Runs with PBE in the unnamed plane-wave code give the density and volume per atom of 9 crystals of space group P-6m2 that contain arsenic shown below. The atomic mass column needs no calculation. Each value derives from the formula.

| crystal | density (g/cm³) | volume per atom (Å³) | mean atomic mass (u) |
|---|---|---|---|
| AlGa2As3 | 3.400 | 31.8 | 65 |
| Ga3As | 3.951 | 29.9 | 71 |
| GaSnAs | 6.151 | 23.7 | 88 |
| ScAlTlAs3 | 5.916 | 23.4 | 84 |
| Ga2As | 5.330 | 22.3 | 71 |
| ScAl3As4 | 4.032 | 21.9 | 53 |
| CaAs2O5 | 3.429 | 16.3 | 34 |
| B3As5 | 5.331 | 15.8 | 51 |
| Al2B2As | 3.515 | 14.2 | 30 |

As a rule, where the mean atomic mass is higher, the volume per atom is larger too. Not every pair follows the rule. The mean atomic mass of ScAlTlAs3 is higher than that of AlGa2As3, 84 u against 65 u, yet its volume per atom, 23.4 Å³, is smaller than that of AlGa2As3, 31.8 Å³. Of all entries, Al2B2As shows the smallest volume per atom, 14.2 Å³, and AlGa2As3 the largest volume per atom, 31.8 Å³. Averaged over the 4 crystals that contain gallium, the volume per atom is 26.9 Å³. The others average 18.3 Å³.